For each of 12 crystals that contain selenium, the table gives the formation energy, band gap and mean nearest-neighbour distance as calculated with r2SCAN in VASP.

| crystal | structure | formation energy (eV/atom) | band gap (eV) | mean nearest-neighbour distance (Å) |
|---|---|---|---|---|
| Ge6SeS5 | P2/m | -0.142 | 0.00 | 2.701 |
| RbTe2Se6 | R-3m | -0.069 | 0.00 | 2.716 |
| CuAg3P4Se4 | Pm | -0.100 | 0.00 | 2.280 |
| PdSeS | P2_13 | -0.269 | 0.00 | 2.320 |
| Zn2SeS | Pmmn | -0.588 | 0.00 | 2.542 |
| RbCd2AsSe | I-4m2 | -0.567 | 0.00 | 2.757 |
| Sn4Te2SeS | C2/m | -0.317 | 0.00 | 3.004 |
| TaNbW2Se8 | Pm | -0.471 | 0.00 | 2.519 |
| Zr4SeC2S | P-6m2 | -1.510 | 0.00 | 2.437 |
| BiPSe4 | Cmcm | -0.131 | 0.60 | 2.291 |
| Pb8Te6SeS | P-1 | -0.538 | 0.98 | 3.143 |
| Zn3Se2S | Imm2 | -0.886 | 2.07 | 2.375 |

Sorting by formation energy does not bring the band gap into any clear order. The formation energy of RbTe2Se6 is the highest in the table, at -0.069 eV/atom, and that of Zr4SeC2S the lowest, at -1.510 eV/atom.